Table of band gaps for crystals of three elements

The data cover 14 crystals of three elements. Their band gaps were computed in GPAW at the PBEsol+D3(BJ) level. These calculations start from structures relaxed with HSE06+D3. The column with the mean atomic mass comes from the formula alone.

\begin{tabular}{lrr}
\hline
crystal & mean atomic mass (u) & band gap (eV) \\
\hline
ZnH6C2 (P2\_1/c) & 10.6 & 4.2 \\
CuC2N3 (Cmcm) & 21.6 & 3.2 \\
AgC2N3 (Cmcm) & 29.0 & 3.0 \\
H3C4O (P2\_1/c) & 8.4 & 3.0 \\
H3C4S (P2\_1/c) & 10.4 & 2.7 \\
H3SeC4 (P2\_1/c) & 16.3 & 2.5 \\
TeH3C4 (P2\_1/c) & 22.3 & 2.2 \\
H2C7S6 (P-1) & 18.6 & 1.2 \\
AlIn3Se4 (P1) & 85.9 & 0.7 \\
AlIn3Se4 (Cm) & 85.9 & 0.7 \\
InGeTe3 (R-3) & 114.0 & 0.5 \\
In8Se5S3 (Cm) & 88.1 & 0.5 \\
Te6H2C7 (P-1) & 56.8 & 0.4 \\
In2TeSe (P-3m1) & 109.1 & 0.2 \\
\hline
\end{tabular}

The largest value of the band gap is 4.2 eV, for ZnH6C2. The smallest is 0.2 eV, for In2TeSe. The mean atomic mass mostly falls as the band gap rises. Crystals with a larger band gap usually show a lower mean atomic mass. CuC2N3 and H3C4S go against this tendency. CuC2N3 has the larger band gap of the two (3.2 eV against 2.7 eV). Yet its mean atomic mass is higher (21.6 u against 10.4 u). Split the table by whether the crystals contain indium. The 5 that do have a mean band gap of 0.5 eV. The others average 2.5 eV.

PBEsol+D3(BJ) usually gives band gaps below the measured values.